### Computed minimum direct gaps for crystals of space group Cm

Below are minimum direct gaps of 14 crystals of space group Cm. The values come from HSE06 calculations run in VASP 6.6.1. These calculations start from structures relaxed with r2SCAN. The mass column is derived from the formula alone.

| crystal | mean atomic mass (u) | minimum direct gap (eV) |
|---|---|---|
| AlIn3B2N6 | 39.76 | 1.73 |
| InGe2SbTe5 | 113.32 | 0.63 |
| AlGaIn2Sb4 | 101.67 | 0.71 |
| In6As5P | 91.21 | 0.51 |
| In6SbAs2P3 | 87.79 | 0.47 |
| ZnCdO2 | 52.45 | 1.55 |
| MgTiO3 | 24.03 | 4.18 |
| ScGe2SbTe5 | 105.55 | 0.64 |
| Y2Sc3AlN6 | 35.31 | 1.55 |
| ScGa3O6 | 35.01 | 4.56 |
| YScAlN3 | 33.81 | 1.99 |
| In2Se2S | 83.93 | 1.25 |
| YSc4InN6 | 38.97 | 1.61 |
| AlGa5As2P4 | 54.11 | 2.20 |

Crystals with a larger minimum direct gap mostly have a lower mean atomic mass. Compare AlGa5As2P4 and Y2Sc3AlN6: minimum direct gap is 2.20 eV and 1.55 eV, mean atomic mass is 54.11 u and 35.31 u. So AlGa5As2P4 has the larger minimum direct gap but the higher mean atomic mass. Whether all of these crystals can be made is not settled by calculations of this kind. Some are known only on paper.